### Density of states near the Fermi level and defect formation energy of point defects in crystals that contain mercury

For this table we took 18 point defects in crystals that contain mercury and ran PBEsol calculations in VASP to get their density of states near the Fermi level and defect formation energy.

| crystal | crystal structure | defect | DOS within 0.4 eV of the Fermi level (states/eV per atom) | defect formation energy (eV) |
|---|---|---|---|---|
| ZnFe2HgSb4 | P-3m1 | Zn-on-Sb antisite (site 3 of 4), cell of 48 atoms | 0.81 | 0.673 |
| Hg | P6/mmm | O interstitial, cell of 28 atoms | 0.29 | 0.018 |
| Mg2ZnHgO4 | P4/mmm | Mg vacancy, cell of 31 atoms | 0.13 | 3.829 |
| Ba2CuHgO4 | P4/mmm | O vacancy (5-fold site), cell of 31 atoms | 0.11 | 2.237 |
| Ti4HgPbC2 | P-6m2 | Hg-on-Pb antisite, cell of 32 atoms | 0.51 | −0.379 |
| Zn4HgAs3 | P4/mmm | Hg interstitial, cell of 33 atoms | 0.27 | 1.820 |
| LaTlHg2 | Heusler | Tl vacancy, cell of 31 atoms | 0.46 | 0.964 |
| HgPt10Si2Pb | Pmmm | Pb-on-Pt antisite (site 3 of 4), cell of 28 atoms | 0.29 | 0.666 |
| LiHg3 | P6_3/mmc | Li vacancy, +1.2% biaxial strain in the (0001) plane, cell of 23 atoms | 0.30 | 0.140 |
| Mg2Hg | Pnma | Mg vacancy (site 1 of 2), cell of 23 atoms | 0.32 | 0.756 |
| LaHg2 | P6/mmm | B interstitial, cell of 37 atoms | 0.67 | 2.209 |
| Cs2HgGeCl6 | Amm2 | Cs interstitial, cell of 31 atoms | 0.05 | −0.910 |
| HgRu2Si | P4/mmm | Ru vacancy, cell of 31 atoms | 0.84 | 0.683 |
| LiHg2Bi | Heusler | Li-on-Hg antisite, cell of 32 atoms | 0.34 | −0.474 |
| LiHg | R-3m | N interstitial, cell of 33 atoms | 0.30 | 0.617 |
| Na6HgSb | P-6m2 | Sb-on-Na antisite (site 2 of 2), cell of 24 atoms | 0.31 | −0.620 |
| BaHg | CsCl type | Hg interstitial, cell of 33 atoms | 0.71 | 2.156 |
| NaScCdHg | P4mm | Na-on-Cd antisite, cell of 32 atoms | 0.70 | 0.645 |

Of all the crystals, the Ru vacancy in HgRu2Si had the highest density of states near the Fermi level, 0.84 states/eV per atom, and the Cs interstitial in Cs2HgGeCl6 had the lowest density of states near the Fermi level, 0.05 states/eV per atom. We looked for a link between defect formation energy and density of states near the Fermi level and, for these crystals, did not find a clear one. For the O vacancy in Ba2CuHgO4 and the B interstitial in LaHg2 the defect formation energy was practically the same (2.237 eV and 2.209 eV), while the density of states near the Fermi level was not, with 0.11 states/eV per atom for the O vacancy in Ba2CuHgO4 and 0.67 states/eV per atom for the B interstitial in LaHg2.

For the defects, we used neutral charge states and energies relative to the pure elements, with which atoms were exchanged.